**Films with (001) faces and their calculated mean nearest-neighbour distance and ionisation energy**

The entries in the table are the mean nearest-neighbour distance and ionisation energy of 15 films with (001) faces, computed with PBEsol in VASP.

```
crystal          crystal structure                    film  mean nearest-neighbour distance (Å)  ionisation energy (eV)
NaMgSb(001)                 P4/nmm                   7.6 Å                                 3.06                   3.189
ScGaN2(001)                  Fd-3m                   4.4 Å                                 2.11                   4.212
TlHgSe(001)                      –  7 Å, Tl at the surface                                 2.91                   4.294
HfSO(001)                    P2_13                   8.4 Å                                 2.13                   5.106
BaTiAg2Se4(001)               I222                   8.4 Å                                 2.55                   5.460
Li2CO3(001)                   C2/c                  11.2 Å                                 1.49                   6.110
ScAlO3(001)                   Pnma                   4.9 Å                                 1.88                   6.214
SnO2(001)                 P4_2/mnm                   4.8 Å                                 1.97                   6.242
LiGaO2(001)               P4_12_12                   8.0 Å                                 1.83                   6.380
TiO2(001)                     Pnma                  18.1 Å                                 1.83                   6.650
AgReO4(001)                 I4_1/a                   5.7 Å                                 1.86                   7.038
ZnF2(001)                   rutile                   7.8 Å                                 1.94                   7.486
SiGeO4(001)                   P2_1                   7.0 Å                                 1.63                   8.073
SiO2(001)                        –   9 Å, O at the surface                                 1.59                   8.079
CO2(001)                  P4_12_12                   7.0 Å                                 1.32                   9.119
```

The mean nearest-neighbour distance ranges from 1.32 Å for CO2(001) to 3.06 Å for NaMgSb(001). If the crystals are compared in pairs, the one with the higher ionisation energy mostly has the smaller mean nearest-neighbour distance. ZnF2(001) and Li2CO3(001) show that the rule can fail. The ionisation energy is higher for ZnF2(001) (7.486 eV) than for Li2CO3(001) (6.110 eV), whereas the mean nearest-neighbour distance is larger for ZnF2(001) (1.94 Å) than for Li2CO3(001) (1.49 Å).